This table holds density of states near the Fermi level, degree of spin polarisation near the Fermi level and net spin moment per atom for 8 crystals of space group R-3m. The values come from LDA (VWN) calculations in FLEUR. Structure relaxation was done separately, with PBE. Unlike the other columns, the mean atomic mass follows directly from the formula.

```
crystal,mean atomic mass (u),DOS within 0.2 eV of the Fermi level (states/eV per atom),degree of spin polarisation (%),net moment per atom (μB)
KTiS2,37.8,0.77,15,0.1
Sc2Al3Fe,37.8,0.96,16,0.2
Y2Al3Fe,52.4,0.89,26,0.3
La2Al3Fe,69.1,0.96,35,0.3
MnPd,80.7,0.77,52,2.1
Lu2Al3Fe,81.1,0.84,23,0.3
NiPd,82.6,1.74,76,0.5
NdY,116.6,7.03,80,2.1
```

Degree of spin polarisation near the Fermi level and net spin moment per atom mostly rise together here. One exception: NiPd has a higher degree of spin polarisation near the Fermi level than MnPd (76 % against 52 %), while its net spin moment per atom is smaller (0.5 μB against 2.1 μB). NdY has the highest degree of spin polarisation near the Fermi level in the table (80 %), and KTiS2 has the lowest (15 %). The degree of spin polarisation near the Fermi level averages 25 % over the 4 crystals that contain iron and 56 % over all others. The degree of spin polarisation near the Fermi level increases at every step of the series Sc2Al3Fe 16 %, Y2Al3Fe 26 %, La2Al3Fe 35 %, where one element moves down a group.